The table below lists 10 crystals that contain oxygen together with their volume per atom and density, all of which were calculated with PBE in VASP.

| crystal | structure | volume per atom (Å³) | density (g/cm³) |
|---|---|---|---|
| HfSiO4 | P-4m2 | 10.3 | 7.3 |
| MgNb2O4 | Pmma | 11.2 | 5.8 |
| Hf3TiO3 | R-3m | 12.7 | 11.8 |
| KNaBi2O6 | P4/mmm | 15.3 | 6.2 |
| As3O2 | P6_3/mmc | 15.9 | 5.3 |
| PbHO2 | P4/mmm | 20.1 | 5.0 |
| Mg3S2O | P4/mmm | 21.9 | 1.9 |
| LaHfO | P-3m1 | 23.7 | 7.8 |
| HfPb4O | P6/mmm | 25.2 | 11.3 |
| Bi6O | P-31m | 27.9 | 10.8 |

For this set of crystals, the density and the volume per atom vary largely independently of one another. To obtain the density, one divides the mean atomic mass by the volume per atom. If the mass is given in u and the volume in Å³, the result is converted to g/cm³ by multiplying by 1.6605. Bi6O stands out with a volume per atom of 27.9 Å³, the largest in the table, while the volume per atom of HfSiO4, at 10.3 Å³, is the smallest.